Calculated entropy at 298 K, Poisson's ratio and product of resistivity and mean free path for crystals of space group I4/mmm that contain silicon

Listed are 9 crystals of space group I4/mmm that contain silicon with their entropy at 298 K, Poisson's ratio and product of resistivity and mean free path, all calculated with PBEsol as implemented in VASP.

| crystal | entropy at 298 K (J/(K·mol of atoms)) | Poisson's ratio | resistivity × mean free path (×10⁻¹⁶ Ω m²) |
|---|---|---|---|
| WSi2 | 22 | 0.1669 | 47.25 |
| LaCo2Si2 | 27 | 0.2497 | 13.30 |
| CaCu2Si2 | 28 | 0.2574 | 11.95 |
| LuCu2Si2 | 29 | 0.2591 | 17.02 |
| YNi2Si2 | 27 | 0.2843 | 9.77 |
| LaNi2Si2 | 30 | 0.2948 | 11.04 |
| LuNi2Si2 | 28 | 0.2952 | 9.36 |
| ScNi2Si2 | 24 | 0.3219 | 8.92 |
| CaPd2Si2 | 30 | 0.3347 | 10.82 |

The products of resistivity and mean free path span 8.92 ×10⁻¹⁶ Ω m² (ScNi2Si2) to 47.25 ×10⁻¹⁶ Ω m² (WSi2). As a rule, though not strictly, the product of resistivity and mean free path falls as the Poisson's ratio rises in this table. Compare CaPd2Si2 with LuNi2Si2: the Poisson's ratio is 0.3347 against 0.2952, while the product of resistivity and mean free path is 10.82 ×10⁻¹⁶ Ω m² against 9.36 ×10⁻¹⁶ Ω m², so the product of resistivity and mean free path of CaPd2Si2 is larger despite its higher Poisson's ratio. Going down the group in ScNi2Si2 8.92 ×10⁻¹⁶ Ω m², YNi2Si2 9.77 ×10⁻¹⁶ Ω m², LaNi2Si2 11.04 ×10⁻¹⁶ Ω m², the product of resistivity and mean free path grows at every step.